### Mean nearest-neighbour distance, band gap and ionisation energy of films that contain indium

Calculations with PBE in the unnamed plane-wave code give the mean nearest-neighbour distance, band gap and ionisation energy of the 12 films that contain indium shown in the table.

| crystal | crystal structure | film | mean nearest-neighbour distance (Å) | band gap (eV) | ionisation energy (eV) |
|---|---|---|---|---|---|
| Ga3InSb4(11-20) | R3m | 8.9 Å | 2.70 | 0.58 | 4.553 |
| Al2InAs3(010) | Imm2 | 12.4 Å | 2.49 | 0.91 | 5.132 |
| Ga2In3As2P3(010) | Cm | 6.2 Å | 2.46 | 0.56 | 5.113 |
| AlGa2In3As3P3(10-10) | P31m | 12.3 Å | 2.46 | 1.01 | 4.955 |
| GaIn4P5(11-20) | R3m | 4.2 Å | 2.45 | 1.87 | 5.469 |
| AlGaIn2P4(010) | Cm | 4.0 Å | 2.37 | 1.97 | 5.610 |
| Ga2In2AsPN2(11-20) | – | 7 Å, P at the surface | 2.17 | 0.19 | 4.683 |
| Sc4InN5(110) | I4/mmm | 4.5 Å | 2.15 | 1.01 | 3.722 |
| YScInN3(11-20) | P3m1 | 5.0 Å | 2.15 | 0.42 | 3.579 |
| In5AsN4(100) | Imm2 | 3.7 Å | 2.14 | 1.21 | 5.230 |
| ScInO3(11-20) | R3c | 10.9 Å | 2.06 | 1.99 | 6.561 |
| YInB2N4(010) | Cm | 7.2 Å | 1.66 | 1.14 | 4.281 |

The band gap ranges from 0.19 eV for Ga2In2AsPN2(11-20) to 1.99 eV for ScInO3(11-20). A larger band gap mostly goes with a higher ionisation energy in this table. The trend does not hold for every pair. YInB2N4(010) has the larger band gap (1.14 eV against 0.56 eV), yet its ionisation energy is lower than that of Ga2In3As2P3(010) (4.281 eV against 5.113 eV).